## Table of calculated surface energy and mean nearest-neighbour distance: films that contain carbon

The following table gives the surface energy and mean nearest-neighbour distance of 15 films that contain carbon, as calculated in UPET with PET-OMAD-S.

<table>
<tr><th>crystal</th><th>crystal structure</th><th>film</th><th>surface energy (J/m²)</th><th>mean nearest-neighbour distance (Å)</th></tr>
<tr><td>Cs2GeCS(11-20)</td><td>P-6m2</td><td>7.1 Å</td><td>-0.3</td><td>2.75</td></tr>
<tr><td>Y2C(10-11)</td><td>R-3m</td><td>6.1 Å</td><td>0.9</td><td>2.34</td></tr>
<tr><td>ZrHfC2(100)</td><td>P4/nmm</td><td>4.9 Å</td><td>3.7</td><td>2.25</td></tr>
<tr><td>ZrC(110)</td><td>rock salt</td><td>10.0 Å</td><td>3.4</td><td>2.22</td></tr>
<tr><td>ZrTaC2(11-20)</td><td>R-3m</td><td>4.8 Å</td><td>3.7</td><td>2.18</td></tr>
<tr><td>ZrHf4C5(110)</td><td>C2/m</td><td>9.3 Å</td><td>3.7</td><td>2.17</td></tr>
<tr><td>HfTiCN(110)</td><td>P4/mmm</td><td>6.6 Å</td><td>1.7</td><td>2.15</td></tr>
<tr><td>Zr2NbC2N(10-10)</td><td>P-3m1</td><td>5.6 Å</td><td>3.5</td><td>2.11</td></tr>
<tr><td>Rb2PdC2(11-20)</td><td>P-3m1</td><td>10.7 Å</td><td>0.3</td><td>2.07</td></tr>
<tr><td>TiC(001)</td><td>rock salt</td><td>4.3 Å</td><td>2.0</td><td>2.07</td></tr>
<tr><td>TaMoC2(100)</td><td>Imm2</td><td>4.4 Å</td><td>3.2</td><td>2.06</td></tr>
<tr><td>TiMoC(11-20)</td><td>P3m1</td><td>6.0 Å</td><td>3.3</td><td>2.03</td></tr>
<tr><td>Si4Ge2SnC3(11-20)</td><td>P3m1</td><td>5.2 Å</td><td>1.0</td><td>1.97</td></tr>
<tr><td>TiSiC2(11-20)</td><td>P6_3mc</td><td>4.8 Å</td><td>2.0</td><td>1.87</td></tr>
<tr><td>KSeCN(010)</td><td>Pbcm</td><td>10.0 Å</td><td>0.2</td><td>1.75</td></tr>
</table>

Splitting the table by whether the crystals contain zirconium gives 5 crystals with a mean surface energy of 3.6 J/m², and a mean of 1.4 J/m² for the rest. In this table, the surface energy and the mean nearest-neighbour distance show no clear relation to each other.